For 11 crystals of two elements, the densities of states near the Fermi level were calculated with SCAN using VASP, and the results are collected below. All calculations start from structures that had already been relaxed with PBE+D3(BJ). The mean atomic mass needs no calculation, since the formula alone fixes it.

```
crystal           mean atomic mass (u)  DOS within 0.2 eV of the Fermi level (states/eV per atom)
P5Br2 (R-3m)                        45                                                       0.38
NbS2 (P6_3/mmc)                     52                                                       0.84
NbS2 (R3m)                          52                                                       0.83
PdS2 (CdI2 type)                    57                                                       0.26
P5I2 (R-3m)                         58                                                       0.31
TaS2 (P6_3/mmc)                     82                                                       0.73
TaS2 (R3m)                          82                                                       0.71
TaAs2 (I4/mmm)                     110                                                       0.42
WAs2 (I4/mmm)                      111                                                       0.56
BiSe2 (P6_3/mmc)                   122                                                       0.76
PtTe (R-3m)                        161                                                       0.45
```

The mean atomic mass and the density of states near the Fermi level vary largely independently of each other across the table. On average, the density of states near the Fermi level comes to 0.67 states/eV per atom for the 5 crystals that contain sulfur and to 0.48 states/eV per atom for the remaining ones. Looking at the density of states near the Fermi level, PdS2 is at the low end of the table with 0.26 states/eV per atom and NbS2 (P6_3/mmc) at the high end with 0.84 states/eV per atom.